### Band gap, electron affinity and ionisation energy across films that contain oxygen

Table below has 9 films that contain oxygen. Columns: band gap, electron affinity and ionisation energy. All values calculated with AM05 in SIESTA. Structures were relaxed beforehand with a different method, PBE.

```
crystal        crystal structure    film  band gap (eV)  electron affinity (eV)  ionisation energy (eV)
HfO2(010)                 P2_1/c   7.8 Å          2.343                   1.205                    3.55
NaAlO2(010)               Pna2_1   7.1 Å          3.064                   2.500                    5.56
Li2PdO2(010)                Immm   3.8 Å          1.118                   2.661                    3.78
ZrO2(100)               I4_1/amd   6.0 Å          3.434                   2.934                    6.37
Zr3HfO8(001)                Immm   6.9 Å          3.607                   3.606                    7.21
ZnSiO3(100)                 C2/m   5.9 Å          3.175                   4.059                    7.23
AlAuO2(11-20)           P6_3/mmc   5.9 Å          1.204                   4.257                    5.46
SiO2(110)                    I-4   6.3 Å          3.540                   4.625                    8.16
Al4GeO8(001)                C2/m  15.2 Å          1.758                   4.866                    6.62
```

Where the band gap is larger, the ionisation energy is mostly higher as well. Compare HfO2(010) and AlAuO2(11-20). HfO2(010) has the larger band gap, 2.343 eV against 1.204 eV. But its ionisation energy is lower, 3.55 eV against 5.46 eV.

NaAlO2(010) also goes against the trend when compared with Al4GeO8(001). Its band gap is larger (3.064 eV vs. 1.758 eV). Yet its ionisation energy is lower (5.56 eV vs. 6.62 eV). Band gap runs from 1.118 eV for Li2PdO2(010) up to 3.607 eV for Zr3HfO8(001).